**Crystals that contain sulfur: volume per atom and band gap**

We calculated the volume per atom and band gap of 11 crystals that contain sulfur with r2SCAN+D3(BJ), using GPAW, and collected the results in the table below.

| crystal | structure | volume per atom (Å³) | band gap (eV) |
|---|---|---|---|
| TiMoS4 | R3m | 18.28 | 0.0 |
| NbWSe2S2 | Pm | 19.95 | 0.0 |
| NbW3SeS7 | P3m1 | 18.52 | 0.0 |
| WTeS | P6_3mc | 21.14 | 0.7 |
| SiSeS | P3m1 | 19.80 | 1.0 |
| ZrSeS2 | Pm | 22.04 | 1.1 |
| ZrHf2S6 | P-3m1 | 22.42 | 1.2 |
| HfS3 | P2_1/m | 20.36 | 1.5 |
| AsS | C2/c | 24.80 | 1.9 |
| Zn2SeS | P-4m2 | 20.65 | 2.3 |
| P4S5 | P2_1/m | 22.71 | 2.5 |

- By volume per atom, AsS comes out on top with 24.80 Å³ and TiMoS4 at the bottom with 18.28 Å³.
- Ordering the crystals by rising band gap puts them roughly in order of rising volume per atom too.
- Zn2SeS and ZrHf2S6 run the other way. The band gap of Zn2SeS, at 2.3 eV, is larger than the 1.2 eV of ZrHf2S6, yet the volume per atom of Zn2SeS is smaller, at 20.65 Å³ against 22.42 Å³.
- HfS3 and WTeS break the pattern too. With 1.5 eV, HfS3 has the larger band gap of the two, while WTeS has 0.7 eV. Even so, HfS3 has the smaller volume per atom: 20.36 Å³, compared with 21.14 Å³ for WTeS.